Computed mean nearest-neighbour distance and minimum direct gap for films that contain magnesium

The following table gives calculated mean nearest-neighbour distance and minimum direct gap for 7 films that contain magnesium. The calculations used PBE and were carried out in VASP.

| crystal | crystal structure | film | mean nearest-neighbour distance (Å) | minimum direct gap (eV) |
|---|---|---|---|---|
| MgCdSe2(10-10) | P6_3mc | 3.7 Å | 2.5380 | 2.20 |
| Mg3Se2S(11-20) | P3m1 | 6.2 Å | 2.4691 | 2.71 |
| Mg5Se2S3(11-20) | R3m | 4.1 Å | 2.4077 | 2.95 |
| Mg5ZnO6(10-10) | P31m | 14.9 Å | 1.9630 | 2.74 |
| MgScGaO4(11-20) | R3m | 5.0 Å | 1.9428 | 2.99 |
| MgF2(001) | rutile | 7.7 Å | 1.9352 | 5.91 |
| MgSiO3(11-20) | R-3 | 9.6 Å | 1.7917 | 3.50 |

- Sorting by minimum direct gap and by mean nearest-neighbour distance gives broadly opposite orders, since crystals with a larger minimum direct gap tend to have a smaller mean nearest-neighbour distance.
- A counterexample: Mg5Se2S3(11-20) (minimum direct gap 2.95 eV, mean nearest-neighbour distance 2.4077 Å) and Mg5ZnO6(10-10) (minimum direct gap 2.74 eV, mean nearest-neighbour distance 1.9630 Å). The minimum direct gap of Mg5Se2S3(11-20) is larger, yet its mean nearest-neighbour distance is larger.
- Although the minimum direct gap of Mg3Se2S(11-20) (2.71 eV) almost matches that of Mg5ZnO6(10-10) (2.74 eV), the mean nearest-neighbour distance does not: 2.4691 Å against 1.9630 Å.
- Of the crystals listed, MgCdSe2(10-10) has the largest mean nearest-neighbour distance (2.5380 Å) and MgSiO3(11-20) has the smallest mean nearest-neighbour distance (1.7917 Å).